Results for point defects in crystals that contain tin: distance to the site's neighbours and density of states near the Fermi level

The table below lists distance to the site's neighbours and density of states near the Fermi level for 6 point defects in crystals that contain tin, all calculated with r2SCAN+D3(BJ)-ATM in the unnamed plane-wave code.

```json
[
  {"crystal": "Si2GeSnC2", "crystal structure": "Imm2", "defect": "B-doped, cell of 30 atoms", "mean distance to neighbours (Å)": 1.605, "DOS within 0.4 eV of the Fermi level (states/eV per atom)": 0.17},
  {"crystal": "Sn4As3P", "crystal structure": "Pm-3m", "defect": "Al-doped, cell of 32 atoms", "mean distance to neighbours (Å)": 2.702, "DOS within 0.4 eV of the Fermi level (states/eV per atom)": 0.31},
  {"crystal": "Si5Ge2SnC4", "crystal structure": "P3m1", "defect": "20% Ga", "mean distance to neighbours (Å)": 2.064, "DOS within 0.4 eV of the Fermi level (states/eV per atom)": 0.10},
  {"crystal": "SnO", "crystal structure": "P4/nmm", "defect": "5% H, −0.75% biaxial strain in the (001) plane", "mean distance to neighbours (Å)": 2.293, "DOS within 0.4 eV of the Fermi level (states/eV per atom)": 0.07},
  {"crystal": "AuSn", "crystal structure": "NiAs type", "defect": "Zn-doped, cell of 32 atoms", "mean distance to neighbours (Å)": 2.815, "DOS within 0.4 eV of the Fermi level (states/eV per atom)": 0.32},
  {"crystal": "Re3SnTe4S4", "crystal structure": "R3m", "defect": "Bi-doped, cell of 48 atoms", "mean distance to neighbours (Å)": 2.891, "DOS within 0.4 eV of the Fermi level (states/eV per atom)": 0.40}
]
```

The density of states near the Fermi level is highest for Bi-doped Re3SnTe4S4, at 0.40 states/eV per atom, and lowest for SnO with 5% H, at 0.07 states/eV per atom. In most cases a higher density of states near the Fermi level goes along with a larger distance to the site's neighbours. B-doped Si2GeSnC2 goes against this: its density of states near the Fermi level is higher than that of SnO with 5% H (0.17 states/eV per atom against 0.07 states/eV per atom), yet its distance to the site's neighbours is smaller (1.605 Å against 2.293 Å).